The densities of states near the Fermi level of crystals of three elements from calculation

We calculated the densities of states near the Fermi level of 14 crystals of three elements with r2SCAN+D3(BJ), using GPAW, and collected the results in the table below. Prior to these calculations, the structures were relaxed with PBEsol. The mean atomic mass in the table was obtained directly from the formula and not from the calculations.

| crystal | mean atomic mass (u) | DOS within 0.2 eV of the Fermi level (states/eV per atom) |
|---|---|---|
| Ga3Sb2As (P3m1) | 87.9 | 0.015 |
| In2SbAs (R3m) | 106.6 | 0.016 |
| AlGaBi2 (P3m1) | 128.7 | 0.016 |
| InBP2 (P3m1) | 46.9 | 0.079 |
| LiInO (P4/mmm) | 45.9 | 0.129 |
| SrAl2Ga2 (Imm2) | 56.2 | 0.195 |
| GaIn3Bi4 (I-42m) | 156.3 | 0.237 |
| AlCu6Sn (Pmm2) | 65.9 | 0.264 |
| GaCu6Sn (Pmm2) | 71.2 | 0.269 |
| GaCu6Pb (Pmm2) | 82.3 | 0.281 |
| InIO3 (P6_3) | 57.9 | 0.285 |
| AlGaCu6 (Pmm2) | 59.7 | 0.305 |
| AlSbP2 (P-4m2) | 52.7 | 0.332 |
| Ce2ZnCu3 (Cm) | 89.4 | 1.102 |

The mean atomic mass and the density of states near the Fermi level did not follow each other in any evident way. For Ga3Sb2As and Ce2ZnCu3, the mean atomic mass was almost equal (87.9 u against 89.4 u), whereas the density of states near the Fermi level differed clearly (0.015 states/eV per atom against 1.102 states/eV per atom).